Here we look at 11 crystals of three elements. For each one, the table gives the Poisson's ratio, maximum zone-centre phonon frequency without LO shift, elastic constant C44 and minimum optical phonon frequency, calculated with PET-OMAD-S using UPET.

```
crystal    structure  Poisson's ratio  max. phonon at Γ, no LO shift (cm⁻¹)  C44 (GPa)  min. optical phonon at Γ (cm⁻¹)
Al2CoCu      Heusler           0.3344                                   325        114                           147.03
ZnPdF6           R-3           0.2022                                   570         42                           131.73
CuRhO2          R-3m           0.4057                                   695         20                           127.61
InB3P4         P-4m2           0.2556                                   747         81                            99.35
Ca2PCl          R-3m           0.2462                                   275         19                            93.88
Al3P2N          P3m1           0.3072                                   660         41                            86.27
Mg4ZnSb         R-3m           0.2514                                   253         29                            79.43
KInSe2        I4/mcm           0.2589                                   228          9                            62.32
RbCu4S3       P4/mmm           0.3300                                   289         20                            55.19
Al3BAs4          R3m           0.2762                                   619         36                            53.54
Ca5Br8Cl2       P4/n           0.2870                                   224         14                            35.54
```

Among these crystals, the elastic constant C44 is highest for Al2CoCu, where it reaches 114 GPa. It is lowest for KInSe2, at 9 GPa. The maximum zone-centre phonon frequency without LO shift and the elastic constant C44 tend to go together here. In most cases, a crystal whose maximum zone-centre phonon frequency without LO shift is higher also has an elastic constant C44 that is higher, although there can be exceptions.

CuRhO2 does not follow this pattern. Its maximum zone-centre phonon frequency without LO shift of 695 cm⁻¹ is higher than the 325 cm⁻¹ of Al2CoCu, yet its elastic constant C44, 20 GPa, is lower than that of Al2CoCu (114 GPa). The 3 crystals that contain aluminium have a mean elastic constant C44 of 64 GPa, while the rest have a mean of 29 GPa.